Using the unnamed code, the densities of the 12 crystals of three elements collected in this table were computed with PBE. Mean atomic masses were obtained from the formulas and are not outputs of the calculations.

```
crystal	density (g/cm³)	mean atomic mass (u)
ScHf2O2 (P6_3/mmc)	10.4	86.79
Zr3RhMo (Pm-3m)	6.5	94.51
In2CdO2 (Ibam)	6.2	74.81
Zr3Ti2C5 (R-3m)	6.0	42.95
Sn5P2S2 (P6/mmm)	5.6	79.96
Be2CdTe3 (I-4m2)	5.3	85.54
Mg5CdTe6 (P-3m1)	5.1	83.29
Al3Ga3N2 (P-3m1)	5.0	39.77
KRuP4 (P4/mmm)	3.2	44.01
Ca2Zr2N (I4/mmm)	3.0	55.32
Al5GaP6 (P3m1)	2.6	32.54
Li2AlO (C2/m)	1.9	14.22
```

- Among these crystals, ScHf2O2 has the highest density, 10.4 g/cm³, and Li2AlO the lowest density, 1.9 g/cm³.
- There is a general tendency for the mean atomic mass to be higher where the density is higher.
- This does not hold for In2CdO2 compared with Be2CdTe3. With a higher density, 6.2 g/cm³ versus 5.3 g/cm³, In2CdO2 nonetheless has a lower mean atomic mass, 74.81 u versus 85.54 u.
- Despite its heavier atoms, Be2CdTe3 is less dense than In2CdO2. The reason is the larger room each atom of Be2CdTe3 occupies, 26.74 Å³ compared with 20.15 Å³, since density is mean atomic mass over volume per atom.